Tabulated are calculated effective hole mass and energy above the bulk (r2SCAN+D3(BJ), VASP) for 12 sheets that contain selenium.

| crystal | form | hole mass (mₑ) | energy above the bulk (J/m²) |
|---|---|---|---|
| Sn4Se5S3 | 2 layers | 0.42 | 0.313 |
| WMoSeS3 | 2 layers | 1.14 | 0.474 |
| Sn3Se4S2 | 2 layers | 0.36 | 0.295 |
| GaInSe2 | single layer | 3.51 | 0.256 |
| Ga4TeSeS2 | 2 layers | 0.22 | 0.272 |
| GaInTeSe | single layer | 3.06 | 0.258 |
| GeSn2Se6 | single layer | 0.38 | 0.295 |
| WMoSe2S2 | 5 layers | 0.82 | 0.473 |
| W4Se7S | 2 layers | 1.17 | 0.464 |
| HfSe2 | 4 layers | 0.20 | 0.358 |
| Sn3Se2S4 | single layer | 0.42 | 0.282 |
| BiSb3Te2Se4 | 2 layers | 0.95 | 0.328 |

The effective hole mass ranges from 0.20 mₑ for HfSe2 to 3.51 mₑ for GaInSe2. Sorting by energy above the bulk reveals no consistent pattern in the effective hole mass. A mean effective hole mass of 2.26 mₑ holds for the 3 crystals that contain gallium, compared with 0.65 mₑ for the others.